## Calculated minimum direct gaps of crystals that contain oxygen

Calculated values of minimum direct gaps are tabulated for 11 crystals that contain oxygen. The method is r2SCAN and the program VASP. Structural relaxation had been carried out beforehand with PBEsol. The mean atomic mass is not a calculated result. It follows from the formula.

```json
[
  {"crystal": "HfAl2PbO6 (I-42m)", "minimum direct gap (eV)": 3.7, "mean atomic mass (u)": 54},
  {"crystal": "Y2Si3N4O3 (P-42_1m)", "minimum direct gap (eV)": 4.0, "mean atomic mass (u)": 31},
  {"crystal": "HfTi3O8 (I-42m)", "minimum direct gap (eV)": 3.0, "mean atomic mass (u)": 38},
  {"crystal": "Li2HfMoO6 (R3)", "minimum direct gap (eV)": 3.5, "mean atomic mass (u)": 38},
  {"crystal": "Lu2ScAlO6 (P4/mmm)", "minimum direct gap (eV)": 3.1, "mean atomic mass (u)": 52},
  {"crystal": "Zr2SnPbO6 (P4/mmm)", "minimum direct gap (eV)": 2.4, "mean atomic mass (u)": 60},
  {"crystal": "Nb2PbO6 (P-31m)", "minimum direct gap (eV)": 2.7, "mean atomic mass (u)": 54},
  {"crystal": "ZrTi2Pb3O9 (Pm)", "minimum direct gap (eV)": 2.6, "mean atomic mass (u)": 64},
  {"crystal": "SbO2 (C2/c)", "minimum direct gap (eV)": 2.7, "mean atomic mass (u)": 51},
  {"crystal": "ZrSiO4 (C2)", "minimum direct gap (eV)": 5.4, "mean atomic mass (u)": 31},
  {"crystal": "Ca2ZrTiO6 (Fm-3m)", "minimum direct gap (eV)": 3.0, "mean atomic mass (u)": 32}
]
```

- There is a general tendency for the mean atomic mass to decrease as the minimum direct gap increases.
- The tendency does not hold for HfAl2PbO6 and HfTi3O8. Although HfAl2PbO6 has the larger minimum direct gap of the two (3.7 eV, 3.0 eV), its mean atomic mass of 54 u is higher than the 38 u of HfTi3O8.
- ZrSiO4 has the largest minimum direct gap in the table (5.4 eV) and Zr2SnPbO6 the smallest (2.4 eV).

Bear in mind that some of these crystals exist only on paper, and calculations like these cannot tell whether all of them can be made.